Drude plasma energy and Fermi velocity of crystals of two elements

Calculations with LDA in FLEUR were carried out for 9 crystals of two elements, and the resulting Drude plasma energy and Fermi velocity are tabulated below. All structures had been relaxed with PBEsol before the values were calculated. Unlike the other values, the mean atomic mass is obtained from the formula alone.

```
crystal  structure  Drude plasma energy (eV)  mean atomic mass (u)  mean Fermi velocity (×10⁵ m/s)
AgAu        P4/mmm                     8.342                 152.4                            12.0
LaZn     CsCl type                     5.058                 102.1                             4.3
ZrN      rock salt                     8.913                  52.6                            10.4
SnAs     rock salt                     8.925                  96.8                            14.8
CaPd     CsCl type                     4.652                  73.2                             6.3
SnSb     rock salt                     8.984                 120.2                            13.5
InPd     CsCl type                     7.768                 110.6                             9.6
BaZn     CsCl type                     5.090                 101.4                             6.3
ScSb     rock salt                     2.998                  83.4                             6.8
```

SnSb has the highest Drude plasma energy of the table, 8.984 eV, and ScSb the lowest, 2.998 eV. Crystals with a higher Fermi velocity tend to have a higher Drude plasma energy as well. An exception is ScSb: its Fermi velocity is higher than that of LaZn (6.8 ×10⁵ m/s against 4.3 ×10⁵ m/s), yet its Drude plasma energy is lower (2.998 eV against 5.058 eV).